Calculations with MACE-MPA-0 in MACE give the formation energy, volume per atom, minimum optical phonon frequency and maximum zone-centre phonon frequency without LO shift of 8 crystals of space group I4/mmm. The table collects the results.

```
crystal	formation energy (eV/atom)	volume per atom (Å³)	min. optical phonon at Γ (cm⁻¹)	max. phonon at Γ, no LO shift (cm⁻¹)
Zn2SiO4	-1.7274	9.50	-177.9	818.86
ZnAl2O4	-1.5578	11.05	-406.1	886.91
BaCu2O2	-1.0519	14.37	-172.5	353.88
Sc2Ga2As3N	-0.6250	18.12	-145.7	502.64
Hf2Zn	-0.1825	19.66	104.3	141.25
Hf2Au	-0.4316	20.33	78.4	157.31
Pb4As2O	-0.2111	26.46	-150.7	142.65
Ta2S5	-0.5112	34.56	-96.9	501.23
```

On the whole, the formation energy is higher where the volume per atom is larger. This is a tendency, not a law. Compare Ta2S5 and Hf2Zn. The volume per atom of Ta2S5 is larger, at 34.56 Å³ against 19.66 Å³. Yet its formation energy is lower: -0.5112 eV/atom against -0.1825 eV/atom.

The volume per atom reaches its maximum for Ta2S5 and its minimum for Zn2SiO4. The two values are 34.56 Å³ and 9.50 Å³. The mean volume per atom is 13.40 Å³ among the 3 crystals that contain zinc. It is 22.77 Å³ among all other entries. In the table, a negative phonon frequency stands for an imaginary frequency. An imaginary frequency means that the structure is not stable in this form.